**Band gaps of crystals that contain cadmium**

For 13 crystals that contain cadmium, the band gaps given here were calculated with TPSS, using VASP. The structural parameters on which these values rest were obtained in an earlier relaxation with PBEsol. While the other quantities are calculated, the mean atomic mass is fixed by the chemical formula.

```
crystal             band gap (eV)  mean atomic mass (u)
MgCd5Te3Se3 (P3m1)            0.6                 100.5
ZnCd2N2 (I4/mmm)              0.0                  63.6
Cd2TeS (R-3m)                 0.0                  96.1
CdTe (NiAs type)              0.0                 120.0
CdTe (wurtzite)               1.0                 120.0
MgCd3Te4 (P-4m2)              1.3                 109.0
Cd3Cu3P4 (P-43m)              0.0                  65.2
MgCd5Se6 (P3m1)               1.1                  88.3
MgCd5S6 (P3m1)                1.6                  64.9
Cd3HgTe4 (P-4m2)              0.5                 131.0
Cd2TeSe (P3m1)                0.5                 107.8
Cd5Te4Se (R3m)                0.6                 115.1
MgCd5Te6 (P3m1)               1.2                 112.7
```

No consistent relation between the mean atomic mass and the band gap can be seen in these data.